## Calculation of elastic constant C12, lattice parameter a, Young's modulus and transverse speed of sound for crystals with the rock-salt structure

The elastic constant C12, lattice parameter a, Young's modulus and transverse speed of sound of 14 crystals with the rock-salt structure were obtained from PBEsol calculations performed with GPAW 26.7.0 and are collected in the table.

| crystal | C12 (GPa) | a (Å) | Young's modulus (GPa) | transverse speed of sound (km/s) |
|---|---|---|---|---|
| CsH | 2.09 | 6.25 | 18.25 | 1.442 |
| RbH | 4.57 | 5.92 | 22.24 | 1.824 |
| GaTe | 31.51 | 5.80 | 61.85 | 1.866 |
| HfGe | 37.75 | 5.38 | 134.36 | 2.178 |
| LaSb | 14.06 | 6.45 | 79.53 | 2.202 |
| LuS | 24.81 | 5.31 | 130.92 | 2.334 |
| CdS | 55.28 | 5.39 | 100.24 | 2.505 |
| NiO | 151.52 | 4.12 | 142.12 | 2.698 |
| KH | 6.17 | 5.57 | 27.56 | 2.728 |
| NaH | 12.49 | 4.78 | 48.76 | 3.767 |
| HfC | 105.42 | 4.62 | 461.06 | 3.881 |
| MgS | 41.02 | 5.18 | 134.53 | 4.531 |
| CaO | 58.95 | 4.78 | 194.72 | 4.835 |
| LiH | 11.06 | 4.00 | 96.06 | 7.338 |

The transverse speed of sound ranges from 1.442 km/s for CsH to 7.338 km/s for LiH. A larger lattice parameter a is, in most cases, accompanied by a lower transverse speed of sound. Not every pair fits. For MgS the lattice parameter a is 5.18 Å and the transverse speed of sound is 4.531 km/s. For NiO they are 4.12 Å and 2.698 km/s. The transverse speed of sound of MgS is higher, although its lattice parameter a is larger. In the series LiH 7.338 km/s, NaH 3.767 km/s, KH 2.728 km/s, RbH 1.824 km/s, CsH 1.442 km/s, where a single element is replaced by the next element down its group, the transverse speed of sound falls at each step.